Below are 8 crystals of space group C2/m, each with its isotopically pure lattice thermal conductivity at 300 K and mean nearest-neighbour distance as calculated with PET-OMAD-S in UPET.

```
crystal,"lattice thermal conductivity at 300 K, single isotopes (W/(m K))",mean nearest-neighbour distance (Å)
Si3SnO8,19,1.806
LiCuO2,14,1.901
Ca2Nb2O7,4,1.936
NaCuO2,14,1.967
Sc2Al2InN5,8,2.115
TiSi3O8,22,1.789
Si3GeO8,42,1.778
Ga2O3,15,1.868
```

- Crystals with a higher isotopically pure lattice thermal conductivity at 300 K mostly have a smaller mean nearest-neighbour distance.
- Ca2Nb2O7 and NaCuO2 are one counterexample. The isotopically pure lattice thermal conductivity at 300 K of NaCuO2 (14 W/(m K)) is higher than that of Ca2Nb2O7 (4 W/(m K)), but the mean nearest-neighbour distance of NaCuO2 (1.967 Å) is larger than that of Ca2Nb2O7 (1.936 Å).
- The isotopically pure lattice thermal conductivity at 300 K ranges from 4 W/(m K) for Ca2Nb2O7 up to 42 W/(m K) for Si3GeO8.
- The 3 crystals that contain silicon have a mean isotopically pure lattice thermal conductivity at 300 K of 28 W/(m K). The others average 11 W/(m K).